The calculations used r2SCAN in GPAW 26.7.0 and cover 13 films that contain niobium. For each, the table gives the surface energy, density of states near the Fermi level and work function.

```json
[
  {"crystal": "TiNbO4(100)", "crystal structure": "Cmmm", "film": "13.2 Å", "surface energy (J/m²)": 0.758, "DOS within 0.2 eV of the Fermi level (states/eV per atom)": 0.4, "work function (eV)": 4.75},
  {"crystal": "Ti2NbWO8(001)", "crystal structure": "Immm", "film": "6.8 Å", "surface energy (J/m²)": 0.856, "DOS within 0.2 eV of the Fermi level (states/eV per atom)": 0.9, "work function (eV)": 4.44},
  {"crystal": "TaNb3O8(010)", "crystal structure": "Cmmm", "film": "7.0 Å", "surface energy (J/m²)": 1.067, "DOS within 0.2 eV of the Fermi level (states/eV per atom)": 0.5, "work function (eV)": 3.79},
  {"crystal": "NbO2(100)", "crystal structure": "C2/m", "film": "18.4 Å", "surface energy (J/m²)": 1.530, "DOS within 0.2 eV of the Fermi level (states/eV per atom)": 0.3, "work function (eV)": 2.75},
  {"crystal": "Nb3Al8(100)", "crystal structure": "C2/m", "film": "13.8 Å", "surface energy (J/m²)": 1.983, "DOS within 0.2 eV of the Fermi level (states/eV per atom)": 0.3, "work function (eV)": 3.98},
  {"crystal": "Nb2CS(11-20)", "crystal structure": "P6_3/mmc", "film": "8.2 Å", "surface energy (J/m²)": 2.056, "DOS within 0.2 eV of the Fermi level (states/eV per atom)": 0.5, "work function (eV)": 4.03},
  {"crystal": "Nb2Al3Ni(10-10)", "crystal structure": "P6_3/mmc", "film": "4.4 Å", "surface energy (J/m²)": 2.222, "DOS within 0.2 eV of the Fermi level (states/eV per atom)": 0.8, "work function (eV)": 4.11},
  {"crystal": "NbMo(110)", "crystal structure": "CsCl type", "film": "13.6 Å", "surface energy (J/m²)": 2.750, "DOS within 0.2 eV of the Fermi level (states/eV per atom)": 0.8, "work function (eV)": 4.54},
  {"crystal": "TaNbP2(010)", "crystal structure": "Pmm2", "film": "8.3 Å", "surface energy (J/m²)": 2.842, "DOS within 0.2 eV of the Fermi level (states/eV per atom)": 0.5, "work function (eV)": 4.70},
  {"crystal": "NbVC(11-20)", "crystal structure": "P3m1", "film": "7.5 Å", "surface energy (J/m²)": 3.190, "DOS within 0.2 eV of the Fermi level (states/eV per atom)": 0.7, "work function (eV)": 3.39},
  {"crystal": "Nb2C(100)", "crystal structure": "Pnma", "film": "21.7 Å", "surface energy (J/m²)": 3.279, "DOS within 0.2 eV of the Fermi level (states/eV per atom)": 0.4, "work function (eV)": 3.26},
  {"crystal": "Ta2NbC3(10-10)", "crystal structure": "P-3m1", "film": "5.4 Å", "surface energy (J/m²)": 3.303, "DOS within 0.2 eV of the Fermi level (states/eV per atom)": 0.3, "work function (eV)": 4.23},
  {"crystal": "TaNbN2(11-20)", "crystal structure": "P-6m2", "film": "8.8 Å", "surface energy (J/m²)": 3.311, "DOS within 0.2 eV of the Fermi level (states/eV per atom)": 0.5, "work function (eV)": 4.39}
]
```

No consistent trend connects the surface energy with the work function in this table. With surface energy values of 3.279 J/m² and 3.303 J/m², Nb2C(100) and Ta2NbC3(10-10) are close in surface energy. Their work function values, 3.26 eV and 4.23 eV, are clearly apart.